## Table of densities of states near the Fermi level for crystals that contain tin

The densities of states near the Fermi level of 8 crystals that contain tin follow. They were calculated with SIESTA, using vdW-DF. The crystal structures were relaxed beforehand with a different method, r2SCAN. Unlike the other columns, the mean atomic mass follows from the formula.

```
crystal,structure,DOS within 0.2 eV of the Fermi level (states/eV per atom),mean atomic mass (u)
FeSn,P6/mmm,0.77,87
SrCaSn2Se6,Fm-3m,0.52,84
SrCaSn2Se6,P4/mmm,0.50,84
MgAgSn,half-Heusler,0.36,84
Ni3Cu3Sn2,Pmm2,0.52,76
MgCuSn,half-Heusler,0.34,69
Si4GeSn3,P2,0.02,68
SiSnC2,Pmm2,0.31,43
```

As a rule, the density of states near the Fermi level is higher where the mean atomic mass is higher. The rule is not strict. An exception: MgAgSn has a higher mean atomic mass than Ni3Cu3Sn2 (84 u against 76 u). Its density of states near the Fermi level is lower all the same (0.36 states/eV per atom against 0.52 states/eV per atom). MgCuSn and Si4GeSn3 have nearly the same mean atomic mass: 69 u and 68 u. Their density of states near the Fermi level differs clearly: 0.34 states/eV per atom and 0.02 states/eV per atom.